Distance to the site's neighbours and change in volume per atom of point defects in crystals that contain aluminium

We consider 11 point defects in crystals that contain aluminium. Their distance to the site's neighbours and change in volume per atom were calculated with CP2K 2026.2 at the optB88-vdW level and are listed below.

| crystal | crystal structure | defect | mean distance to neighbours (Å) | change in volume (%) |
|---|---|---|---|---|
| Nb2AlMo2C3 | P6_3/mmc | 25% W | 2.10 | -0.117 |
| Al3Ga3PN5 | P3m1 | Zn-doped, cell of 36 atoms | 2.11 | 0.482 |
| ScAlN2 | R-3m | 7.14% Si | 2.45 | 7.137 |
| AlGa2As3 | P3m1 | Zn-doped, cell of 36 atoms | 2.49 | -0.033 |
| Nb2Al3Cu | P6_3/mmc | 25% Pd | 2.53 | 0.813 |
| VAlFe2 | Immm | 12.5% Zn, +2% biaxial strain in the (110) plane | 2.54 | 1.306 |
| AlRu | CsCl type | Au-doped, cell of 32 atoms | 2.65 | 1.273 |
| TiAlRu2 | P4/mmm | 25% Ag | 2.72 | 4.104 |
| AlPt3 | Cu3Au type | Ge-doped, cell of 32 atoms | 2.82 | 0.573 |
| Nb2AlCu | Pmmm | 12.5% Zn, +1% biaxial strain in the (001) plane | 2.84 | 0.395 |
| Nb6AlIn | Pm-3 | 8.33% Ta | 3.06 | -0.147 |

ScAlN2 with 7.14% Si shows the largest change in volume per atom in the table (7.137 %), while the smallest belongs to Nb6AlIn with 8.33% Ta (-0.147 %). Knowing the change in volume per atom of a crystal in this table does not allow a reliable estimate of its distance to the site's neighbours.